### Cadmium-doped crystals: distance to the site's neighbours and change in volume per atom

Set: 9 cadmium-doped crystals. Quantities: distance to the site's neighbours and change in volume per atom. Source: MACE-MPA-0 calculations in MACE.

```
crystal     crystal structure                      defect  mean distance to neighbours (Å)  change in volume (%)
LaCu7O12                 Im-3  Cd-doped, cell of 40 atoms                             2.21                  3.32
Al3InO6                    R3  Cd-doped, cell of 40 atoms                             2.25                  4.07
AlGaIn2N4                  Pm  Cd-doped, cell of 32 atoms                             2.29                  3.50
GaP               zinc blende  Cd-doped, cell of 32 atoms                             2.55                  1.68
MgZn2Se3                 P3m1  Cd-doped, cell of 24 atoms                             2.67                  1.97
GaCuHg2Se4              I-42m  Cd-doped, cell of 32 atoms                             2.68                 −0.19
Al2GaInSb4                 Cm  Cd-doped, cell of 32 atoms                             2.83                  0.09
In2CuAgTe4                I-4  Cd-doped, cell of 32 atoms                             2.85                 −0.08
InAgAu3                  P3m1  Cd-doped, cell of 30 atoms                             3.10                 −0.07
```

In most cases, where the change in volume per atom is larger, the distance to the site's neighbours is smaller. The trend fails for Cd-doped InAgAu3 against Cd-doped GaCuHg2Se4. Change in volume per atom: −0.07 % and −0.19 %. Distance to the site's neighbours: 3.10 Å and 2.68 Å. The distance to the site's neighbours of Cd-doped InAgAu3 is larger despite the larger change in volume per atom. The change in volume per atom is largest for Cd-doped Al3InO6 and smallest for Cd-doped GaCuHg2Se4. The two values are 4.07 % and −0.19 %.